## The minimum direct gaps of crystals of space group C2/c

Calculations with HSE06 in VASP give the minimum direct gaps of the 9 crystals of space group C2/c listed below. Before these calculations, all structures were relaxed with a different method, PBE. The column of mean atomic masses is derived from the formulas rather than computed.

```json
[
  {"crystal": "RbFeTe2", "mean atomic mass (u)": 99.1, "minimum direct gap (eV)": 1.531},
  {"crystal": "AuSbS2", "mean atomic mass (u)": 95.7, "minimum direct gap (eV)": 2.355},
  {"crystal": "AgSbS2", "mean atomic mass (u)": 73.4, "minimum direct gap (eV)": 2.267},
  {"crystal": "Ta2O5", "mean atomic mass (u)": 63.1, "minimum direct gap (eV)": 4.703},
  {"crystal": "CuSbS2", "mean atomic mass (u)": 62.4, "minimum direct gap (eV)": 1.882},
  {"crystal": "NbAg3O4", "mean atomic mass (u)": 60.1, "minimum direct gap (eV)": 2.689},
  {"crystal": "VAg3O4", "mean atomic mass (u)": 54.8, "minimum direct gap (eV)": 2.594},
  {"crystal": "SnO2", "mean atomic mass (u)": 50.2, "minimum direct gap (eV)": 2.554},
  {"crystal": "K2CO3", "mean atomic mass (u)": 23.0, "minimum direct gap (eV)": 5.489}
]
```

The mean atomic mass and the minimum direct gap tend to move in opposite directions: a higher mean atomic mass usually comes with a smaller minimum direct gap. Ta2O5 and SnO2 go against the tendency. With 63.1 u against 50.2 u, the mean atomic mass of Ta2O5 is higher, while its minimum direct gap, 4.703 eV, is larger than that of SnO2, 2.554 eV.

AuSbS2 and CuSbS2 also break the trend. The mean atomic mass of AuSbS2 is higher (95.7 u vs. 62.4 u), but its minimum direct gap is larger (2.355 eV vs. 1.882 eV). The 5 crystals that contain oxygen have a mean minimum direct gap of 3.606 eV, the others one of 2.009 eV. The series CuSbS2 1.882 eV, AgSbS2 2.267 eV, AuSbS2 2.355 eV replaces one element by the next one down its group. The minimum direct gap increases at every step. For Ta2O5 and CuSbS2, the mean atomic masses almost match at 63.1 u and 62.4 u, yet the minimum direct gaps are clearly apart, 4.703 eV against 1.882 eV.